# Comparing distance to the site's neighbours and substitution energy in point defects in crystals that contain germanium

This table collects calculated values for 6 point defects in crystals that contain germanium. The properties shown are distance to the site's neighbours and substitution energy, and every value comes from BEEF-vdW calculations in VASP.

| crystal | crystal structure | defect | mean distance to neighbours (Å) | substitution energy (eV) |
|---|---|---|---|---|
| Ni2Ge | P6_3/mmc | Sb-doped, cell of 36 atoms | 2.617 | 0.68 |
| V3Ge | Pm-3n | Sb-doped, cell of 32 atoms | 2.741 | 0.55 |
| SiGe5 | C2/m | Al-doped, cell of 24 atoms | 2.478 | 0.34 |
| Si4GeC2 | R3m | As-doped, cell of 42 atoms | 2.335 | 0.32 |
| Mg8SiGe3 | Pm-3m | Sb-doped, cell of 24 atoms | 2.945 | 0.24 |
| ZnCu2GeS4 | I-42m | In-doped, cell of 40 atoms | 2.487 | −0.28 |

The substitution energy and the distance to the site's neighbours show no clear connection in these results. The crystal with the largest distance to the site's neighbours is Sb-doped Mg8SiGe3 (2.945 Å), and the one with the smallest distance to the site's neighbours is As-doped Si4GeC2 (2.335 Å). The defects here are neutral, and their energies are given for atoms exchanged with the pure elements.